Calculations with LDA in SIESTA 5.4.2 gave the maximum gap near the Fermi level and maximum atomic spin moment of the 10 point defects in crystals that contain sulfur listed here. The crystal structures had been relaxed beforehand with r2SCAN.

| crystal | crystal structure | defect | max. gap near the Fermi level (eV) | max. spin moment of an atom (μB) |
|---|---|---|---|---|
| Na2SO4 | Fddd | N-doped, cell of 28 atoms | 3.69 | 0.726 |
| Mg8Se5S3 | R3m | 11.1% As | 1.80 | 0.566 |
| ZnS | wurtzite | Re-doped, cell of 48 atoms | 1.52 | 0.571 |
| SnPS3 | Pc | S-on-P antisite (site 2 of 2), cell of 40 atoms | 1.15 | 0.439 |
| Zn2CdS3 | I-4m2 | As-doped, cell of 30 atoms | 1.08 | 0.441 |
| Cu2SiS3 | Cc | V-doped, cell of 36 atoms | 0.42 | 1.115 |
| FeS2 | Pnnm | Fe vacancy, cell of 47 atoms | 0.41 | 0.404 |
| CdS | zinc blende | Pd-doped, cell of 32 atoms | 0.33 | 0.856 |
| PbS | rock salt | Mn-doped, cell of 32 atoms | 0.32 | 4.495 |
| Cu2ZnSnS4 | I-4 | C-doped, cell of 32 atoms | 0.25 | 0.000 |

No crystal in the table exceeded N-doped Na2SO4 in maximum gap near the Fermi level, which came to 3.69 eV, and none fell below C-doped Cu2ZnSnS4, at 0.25 eV. In these data, the maximum gap near the Fermi level did not follow the maximum atomic spin moment in any recognisable way.